The table lists the effective electron mass, effective hole mass and band gap of 6 crystals that contain aluminium, calculated with PBEsol in FLEUR MaX-R8.1. All structures had been relaxed with r2SCAN prior to these calculations. The mean atomic mass requires no calculation, as the formula determines it.

```
crystal	electron mass (mₑ)	hole mass (mₑ)	mean atomic mass (u)	band gap (eV)
InAlSb2 (R3m)	0.027	0.06	96.3	0.310
Al3GaOs2 (C2)	0.540	0.19	88.5	0.440
SrAlSnH (P3m1)	0.217	0.20	58.6	0.577
AlGaAsP (R3m)	0.117	0.22	50.7	1.178
AlInO3 (Imma)	0.277	1.55	38.0	1.821
AlInO3 (P6_3/mmc)	0.268	1.43	38.0	2.282
```

AlInO3 (P6_3/mmc) has the largest band gap in the table at 2.282 eV, while InAlSb2 has the smallest at 0.310 eV. Crystals with a higher mean atomic mass tend to have a smaller band gap. Crystals that contain indium, 3 in number, average 1.471 eV in band gap, while the rest average 0.732 eV. Band gaps calculated with PBEsol are usually smaller than measured values.